Data set on crystals that contain lithium, with net spin moments per atom

The values below were calculated, not measured. They cover net spin moments per atom for 6 crystals that contain lithium and were obtained with LDA in FLEUR. The structures used here came from an earlier relaxation with PBE. The mean atomic mass came from the formula, not from the calculations.

| crystal | structure | mean atomic mass (u) | net moment per atom (μB) |
|---|---|---|---|
| Li2CuO2 | Immm | 21.9 | 0.000 |
| Li2ZrNiO4 | C2/m | 28.5 | 0.250 |
| Li2CuW2O8 | P-1 | 44.1 | 0.000 |
| Li2DyIn | Heusler | 72.8 | 1.191 |
| Li2ErIn | Heusler | 74.0 | 0.626 |
| LiErSe2 | R-3m | 83.0 | 0.728 |

Although Li2DyIn and Li2ErIn were close in mean atomic mass (72.8 u, 74.0 u), their net spin moment per atom was not: 1.191 μB for Li2DyIn, 0.626 μB for Li2ErIn. In most pairs of crystals, the one with the higher mean atomic mass also had the larger net spin moment per atom. The comparison of Li2CuW2O8 with Li2ZrNiO4 ran the other way. With 44.1 u against 28.5 u, Li2CuW2O8 had the higher mean atomic mass, yet its net spin moment per atom of 0.000 μB was smaller than the 0.250 μB of Li2ZrNiO4. Of the crystals listed, 3 contain oxygen. Their mean net spin moment per atom was 0.083 μB, that of the others 0.848 μB.